We calculated the effective electron mass, effective hole mass and minimum direct gap of 18 crystals of two elements with GLLB-SC, using GPAW. The table collects the results. Structure relaxation was done separately, with HSE06.

```
crystal    structure  electron mass (mₑ)  hole mass (mₑ)  minimum direct gap (eV)
BaO        rock salt                0.53             1.0                     4.57
SnS2           Fd-3m                0.46             0.9                     2.61
GeS2           I-42d                0.96             0.7                     4.46
Al2O3           R-3c                0.43             1.2                     9.79
ZnTe          P6_422                0.06             0.1                     0.74
MgSe        wurtzite                0.24             0.7                     4.99
Nb2O5           C2/m                0.77             2.4                     5.27
TiO2        I4_1/amd                0.80             1.8                     4.62
SnO2          rutile                0.25             1.8                     3.27
BeO         P4_2/mnm                0.59             1.3                    11.07
In2S3           R-3c                0.11             0.8                     1.80
ZnS           P6_3mc                0.20             0.4                     3.57
SiGe           P-6m2                0.32             0.2                     1.09
AlN         wurtzite                0.32             0.8                     6.54
PbTe       rock salt                0.16             0.1                     1.48
CdTe        wurtzite                0.08             0.2                     1.37
CdSe     zinc blende                0.09             0.2                     1.38
Si3N4           P31c                0.43             1.5                     7.69
```

The minimum direct gap ranges from 0.74 eV for ZnTe up to 11.07 eV for BeO. Crystals with a larger effective hole mass mostly have a larger minimum direct gap too. Compare SnO2 and AlN. The effective hole mass of SnO2 is larger, 1.8 mₑ against 0.8 mₑ, but its minimum direct gap is smaller: 3.27 eV against 6.54 eV. Nb2O5 and BeO also break the tendency. Nb2O5 has the larger effective hole mass of the two, 2.4 mₑ against 1.3 mₑ, while its minimum direct gap of 5.27 eV is smaller than the 11.07 eV of BeO. If we group by whether the crystals contain tellurium, the 3 that do average 1.20 eV in minimum direct gap, and the others 4.85 eV.